The table lists 9 crystals of space group R-3m that contain carbon with their density of states near the Fermi level, Fermi velocity and lattice parameter a. We calculated these values with r2SCAN, using the unnamed code. The mean atomic mass follows from the composition. It is not an output of the calculations.

| crystal | DOS within 0.2 eV of the Fermi level (states/eV per atom) | mean atomic mass (u) | mean Fermi velocity (×10⁵ m/s) | a (Å) |
|---|---|---|---|---|
| Sc2CN | 0.46 | 29.0 | 4.287 | 3.1978 |
| V2GaC | 0.61 | 45.9 | 3.267 | 2.9192 |
| Y2CN | 0.65 | 51.0 | 3.680 | 3.4931 |
| Nb2AlC | 0.56 | 56.2 | 4.215 | 3.1161 |
| Nb2C | 0.68 | 65.9 | 3.746 | 3.1480 |
| Hf2AlC | 0.26 | 99.0 | 6.052 | 3.2638 |
| Hf2GaC | 0.25 | 109.7 | 6.695 | 3.2775 |
| Hf2InC | 0.22 | 121.0 | 6.791 | 3.3144 |
| Ta2C | 0.58 | 124.6 | 3.834 | 3.1055 |

The density of states near the Fermi level spans from 0.22 states/eV per atom for Hf2InC to 0.68 states/eV per atom for Nb2C. A higher Fermi velocity usually goes with a lower density of states near the Fermi level in this set. Nb2C and V2GaC run against this trend. Nb2C has the higher Fermi velocity (3.746 ×10⁵ m/s against 3.267 ×10⁵ m/s). Yet its density of states near the Fermi level is higher (0.68 states/eV per atom against 0.61 states/eV per atom). Moving one element down its group gives Hf2AlC 0.26 states/eV per atom, Hf2GaC 0.25 states/eV per atom, Hf2InC 0.22 states/eV per atom. The density of states near the Fermi level decreases steadily.